For 8 crystals that contain titanium, we calculated the densities of states near the Fermi level with vdW-DF2, using SIESTA, and collect the results here. Geometries were relaxed with r2SCAN before the runs reported here. Mean atomic mass is set by the formula alone and is not a calculated quantity.

| crystal | mean atomic mass (u) | DOS within 0.2 eV of the Fermi level (states/eV per atom) |
|---|---|---|
| TiVSi4 (F222) | 35 | 0.339 |
| HfTi3Si4 (Pmmm) | 54 | 0.556 |
| HfTiMo2C4 (C2/m) | 58 | 0.341 |
| TiBiO3 (R-3c) | 61 | 0.431 |
| Hf2TiNbN4 (I-4m2) | 69 | 0.439 |
| Ti2Ir (I4/mcm) | 96 | 1.307 |
| HfTiWC (P-6m2) | 106 | 0.957 |
| TiW (R-3m) | 116 | 1.510 |

Of all entries, TiW has the highest density of states near the Fermi level, at 1.510 states/eV per atom, and TiVSi4 the lowest, at 0.339 states/eV per atom. As the mean atomic mass rises, the density of states near the Fermi level mostly rises too, though not in every case. Compare TiBiO3 and HfTi3Si4: TiBiO3 has the higher mean atomic mass, 61 u against 54 u, yet its density of states near the Fermi level of 0.431 states/eV per atom is lower than the 0.556 states/eV per atom found for HfTi3Si4.

Whether every one of these crystals can actually be made is not settled by such calculations. Some of them exist only on paper.